Crystals that contain caesium: minimum direct gap and density

So what's in the table: 11 crystals that contain caesium, with minimum direct gap and density for each, worked out using AM05 in Quantum ESPRESSO.

\begin{tabular}{lrrr}
\hline
crystal & structure & minimum direct gap (eV) & density (g/cm³) \\
\hline
CsRbF2 & P4/mmm & 5.86 & 4.8 \\
CsCl & CsCl type & 5.13 & 3.9 \\
Cs2LiYCl6 & Fm-3m & 4.95 & 3.3 \\
CsCaBr3 & cubic perovskite & 4.73 & 3.7 \\
CsBr & CsCl type & 4.39 & 4.3 \\
CsI & CsCl type & 3.88 & 4.4 \\
CsLiS & P4/nmm & 2.77 & 3.6 \\
CsKS & P4/nmm & 2.39 & 3.1 \\
Cs2TlBiCl6 & Fm-3m & 2.07 & 3.9 \\
CsPbCl3 & cubic perovskite & 1.99 & 4.1 \\
CsPbBr3 & cubic perovskite & 1.64 & 4.6 \\
\hline
\end{tabular}

The largest minimum direct gap in the table belongs to CsRbF2, at 5.86 eV, and the smallest to CsPbBr3, at 1.64 eV. Sorting by minimum direct gap doesn't put density in any recognisable order here. Here's a series where only one element changes down the group: CsCl 5.13 eV, CsBr 4.39 eV, CsI 3.88 eV. Minimum direct gap goes down at each step.